### Density, effective electron mass and volume per atom of crystals that contain gallium

This section reports the density, effective electron mass and volume per atom of 13 crystals that contain gallium. The values were computed at the r2SCAN level using VASP. Mean atomic masses are taken from the formula of each crystal.

```
crystal            density (g/cm³)  mean atomic mass (u)  electron mass (mₑ)  volume per atom (Å³)
Al2GaInP4 (Cm)                 3.5                    45                0.34                 21.62
Al3GaB2N6 (P3m1)               3.9                    21                0.40                  9.12
Al3GaIn6P10 (C2)               4.1                    57                0.16                 23.47
Al3Ga2InAs5P (Cm)              4.4                    62                0.11                 23.27
AgGaS2 (I-42d)                 4.7                    60                0.18                 21.49
ScAl2Ga3N6 (Cm)                4.7                    33                0.27                 11.57
AlGa3SbAs3 (R3m)               5.0                    73                0.06                 24.29
Ga6As5P (P3m1)                 5.1                    69                0.14                 22.31
GaB5As6 (Pmm2)                 5.3                    48                0.29                 15.03
Ga5In2As7 (Cm)                 5.4                    79                0.03                 24.29
Ga2InAs3 (I-4m2)               5.4                    80                0.03                 24.60
MgZn2GaInO6 (Pm)               5.5                    40                0.24                 11.89
GaInBN3 (P3m1)                 6.0                    40                0.19                 10.91
```

The mean atomic mass and the volume per atom tend to increase together. Ga6As5P and Al3GaIn6P10 run against this tendency. Ga6As5P has the higher mean atomic mass (69 u against 57 u), yet its volume per atom is smaller (22.31 Å³ against 23.47 Å³). The 3 crystals that contain nitrogen have a mean volume per atom of 10.53 Å³. For the others, the mean is 21.23 Å³.